We calculated the minimum direct gap, ionisation energy and electron affinity of 11 films that contain germanium with PBEsol in SIESTA 5.4.2. The results are collected in the table. The crystal structures were relaxed beforehand with PBE.

```
crystal	crystal structure	film	minimum direct gap (eV)	ionisation energy (eV)	electron affinity (eV)
GeSn(100)	Pmm2	11.0 Å, H-capped	0.3	4.3	4.02
Ge3C(11-20)	P6_3mc	3.7 Å	0.3	4.1	3.96
Ge3N4(0001)	P6_3/m	4.7 Å	0.4	6.0	5.63
Ge2Sn(11-20)	P3m1	8.6 Å, H-capped	0.7	4.5	3.78
Si6GeC(010)	Cm	3.7 Å	0.8	4.9	4.28
Ge2TeS(010)	Cm	8.1 Å	1.1	4.9	3.99
Ag2GeS3(010)	Cmc2_1	7.0 Å	1.3	5.7	4.40
Si2GeSn(11-20)	R3m	6.2 Å, H-capped	1.4	4.7	3.31
GeSnO4(010)	P2_1/c	7.0 Å	1.5	7.9	6.41
SiGeSn(010)	Cm	6.3 Å, H-capped	1.6	4.7	3.27
HfGeO4(001)	I4_1/a	5.3 Å	3.5	7.2	4.08
```

The highest ionisation energy belongs to GeSnO4(010) (7.9 eV). The lowest belongs to Ge3C(11-20) (4.1 eV). In general, the electron affinity is larger where the ionisation energy is higher. SiGeSn(010) and Ge3C(11-20) run against this tendency. The ionisation energy is 4.7 eV for SiGeSn(010) and 4.1 eV for Ge3C(11-20), but the electron affinity of SiGeSn(010), 3.27 eV, is smaller than that of Ge3C(11-20), 3.96 eV.